### Calculated density of states near the Fermi level, surface energy, work function and mean nearest-neighbour distance for films that contain carbon

The table lists density of states near the Fermi level, surface energy, work function and mean nearest-neighbour distance for 17 films that contain carbon, calculated with PBEsol in the unnamed code.

```
crystal	crystal structure	film	DOS within 0.2 eV of the Fermi level (states/eV per atom)	surface energy (J/m²)	work function (eV)	mean nearest-neighbour distance (Å)
Si2GeC(11-20)	R3m	5.1 Å	0.30	0.9	4.8	2.0596
ScIn3C3(11-20)	P-6m2	5.7 Å	0.32	1.1	4.5	2.1411
Si9C(11-20)	R3m	5.5 Å	0.33	1.1	5.0	2.2071
Th3B2C3(110)	P2/m	10.4 Å	0.35	1.2	2.7	2.0121
TaMoCN(11-20)	P-6m2	9.0 Å	0.51	1.4	3.6	2.0543
Si2GeSnC2(100)	Imm2	4.7 Å	0.36	1.8	4.7	2.0019
Zr2AlC(11-20)	P6_3/mmc	8.2 Å	0.74	2.2	3.0	2.3131
NbC(110)	zinc blende	10.2 Å	0.48	2.2	3.9	2.0374
NbVC2(11-20)	P-6m2	8.8 Å	0.65	2.7	3.7	2.0344
Hf2CN(10-10)	P-3m1	11.0 Å	0.50	2.8	3.4	2.2279
HfNbCN(11-20)	R3m	6.3 Å	0.43	3.2	3.7	2.1111
W2C(010)	Pbcn	6.0 Å	0.65	3.6	4.5	2.0691
TiV2C2(11-20)	R-3m	10.3 Å	0.61	3.6	3.6	1.9764
TaNbC2(11-20)	R-3m	7.9 Å	0.49	3.6	4.0	2.1400
TiW2CN2(11-20)	P-6m2	4.3 Å	0.77	3.6	4.2	2.0341
TaNbC(11-20)	P3m1	6.2 Å	0.92	3.6	3.6	2.1014
Ti2BC(010)	P2_1/m	9.1 Å	0.51	3.7	3.9	1.9792
```

The surface energy ranges from 0.9 J/m² for Si2GeC(11-20) to 3.7 J/m² for Ti2BC(010). Density of states near the Fermi level and surface energy tend to rise together. Zr2AlC(11-20) is an exception: its density of states near the Fermi level is higher than that of TaNbC2(11-20) (0.74 states/eV per atom against 0.49 states/eV per atom), yet its surface energy is lower (2.2 J/m² against 3.6 J/m²). Mean surface energy: 1.3 J/m² for the 3 crystals that contain silicon, 2.8 J/m² for the rest.